**Formation energy, density of states near the Fermi level and density for a set of crystals that contain antimony**

For 9 crystals that contain antimony, the formation energy, density of states near the Fermi level and density were calculated with PBE, using Quantum ESPRESSO, and are collected in the table that follows.

```
crystal              formation energy (eV/atom)  DOS within 0.2 eV of the Fermi level (states/eV per atom)  density (g/cm³)
InAu2Sb3 (P3m1)                           0.074                                                        0.6             7.59
Mn2FeCuSb2 (R3m)                          0.061                                                        0.4             7.44
Sn5Sb (Cm)                                0.034                                                        0.5             6.90
In2SbP (R-3m)                             0.013                                                        0.5             6.35
AlGa2SbAs2N2 (P3m1)                      -0.047                                                        0.2             5.43
PdSb (rock salt)                         -0.225                                                        0.5             8.83
Ga3InSbP3 (Pmm2)                         -0.264                                                        0.0             4.62
Sc6BiSb (P-6m2)                          -0.414                                                        1.4             5.40
Na2CuSbO4 (P-6m2)                        -1.025                                                        0.2             4.27
```

The density is highest for PdSb, which reaches 8.83 g/cm³, and lowest for Na2CuSbO4, which has 4.27 g/cm³. On the whole, crystals with a higher density also have a higher formation energy. Consider, as a counterexample, PdSb and Sn5Sb. The density is 8.83 g/cm³ for PdSb and 6.90 g/cm³ for Sn5Sb, whereas the formation energy is -0.225 eV/atom and 0.034 eV/atom, so the formation energy of PdSb is lower despite its higher density.